### Sulfur-doped crystals: density of states near the Fermi level and substitution energy

For 7 sulfur-doped crystals the table gives density of states near the Fermi level and substitution energy, each value calculated at the r2SCAN level with VASP.

| crystal | crystal structure | defect | DOS within 0.4 eV of the Fermi level (states/eV per atom) | substitution energy (eV) |
|---|---|---|---|---|
| AlP | NiAs type | S-doped, cell of 48 atoms | 0.086 | -1.287 |
| Hf5C3N2 | R-3m | S-doped, cell of 30 atoms | 0.213 | 0.206 |
| Th3B2C3 | P2/m | S-doped, cell of 32 atoms | 0.287 | -0.805 |
| Tl5Te3 | I4/mcm | S-doped, cell of 32 atoms | 0.323 | 0.059 |
| Ti2AlC | P6_3/mmc | S-doped, cell of 32 atoms | 0.417 | 0.158 |
| BaRuO3 | P6_3/mmc | S-doped, cell of 30 atoms | 0.655 | 3.166 |
| Zr4O | Pm-3m | S-doped, cell of 35 atoms | 0.742 | 2.772 |

There is a tendency here: where the density of states near the Fermi level is higher, the substitution energy is usually higher too. The tendency does not hold for every pair. S-doped Tl5Te3 has the higher density of states near the Fermi level (0.323 states/eV per atom against 0.213 states/eV per atom for S-doped Hf5C3N2), yet its substitution energy of 0.059 eV is lower than that of S-doped Hf5C3N2, at 0.206 eV. Of all the crystals here, the substitution energy is highest for S-doped BaRuO3 (3.166 eV) and lowest for S-doped AlP (-1.287 eV). All the defects are neutral, with energies taken for atoms exchanged with the pure elements.